### Values of band gaps in a set of crystals of space group Cm

For 9 crystals of space group Cm, the band gaps were calculated with r2SCAN0 using VASP, and the results are collected below. All calculations used structures relaxed beforehand with r2SCAN. The mean atomic mass was obtained from the formula of each crystal, not calculated.

| crystal | mean atomic mass (u) | band gap (eV) |
|---|---|---|
| Al2In4SbAs5 | 84.13 | 1.33 |
| Zn5PbSe3S3 | 72.27 | 2.79 |
| HfCu2HgSeS3 | 85.17 | 2.33 |
| Al2InSb3 | 89.01 | 2.41 |
| Hg5PbSe3S3 | 128.60 | 1.31 |
| Mg5PbSe3S3 | 55.15 | 3.83 |
| Cd5PbSe3S3 | 91.86 | 2.50 |
| Cu2HgSnSeS3 | 77.69 | 1.39 |
| ScAlN2 | 24.99 | 4.91 |

Across the table, a larger band gap generally occurs with a lower mean atomic mass. Exceptions exist. One is Cd5PbSe3S3, whose band gap of 2.50 eV is larger than the 1.33 eV of Al2In4SbAs5, while its mean atomic mass of 91.86 u is higher than the 84.13 u of Al2In4SbAs5. A further departure occurs for Al2InSb3 and Cu2HgSnSeS3: although Al2InSb3 has a larger band gap (2.41 eV versus 1.39 eV), its mean atomic mass (89.01 u) is higher than that of Cu2HgSnSeS3 (77.69 u).